# Maximum zone-centre phonon frequency without LO shift, density and formation energy of crystals that contain selenium

The table lists maximum zone-centre phonon frequency without LO shift, density and formation energy for 7 crystals that contain selenium, all calculated at the PET-MAD-S 1.6 level with UPET.

| crystal | structure | max. phonon at Γ, no LO shift (cm⁻¹) | density (g/cm³) | formation energy (eV/atom) |
|---|---|---|---|---|
| Be2Cd2Te3Se | R3m | 516.0 | 5.408 | -0.540 |
| SrSn2PbSe6 | Imm2 | 199.2 | 5.904 | -0.702 |
| Cd5Te4Se | I-4 | 165.0 | 5.643 | -0.613 |
| GaIn3Te2Se2 | F222 | 214.5 | 5.751 | -0.406 |
| BaPd2SeC | P4mm | 369.6 | 7.368 | -0.272 |
| LiAuSe | P6_3/mmc | 235.2 | 7.721 | -0.549 |
| ZrSnSe4 | P-4m2 | 236.2 | 5.653 | -0.745 |

For these entries, density and formation energy appear unrelated. Splitting the table, the 3 crystals that contain tellurium give a mean density of 5.601 g/cm³, and the remaining ones 6.662 g/cm³.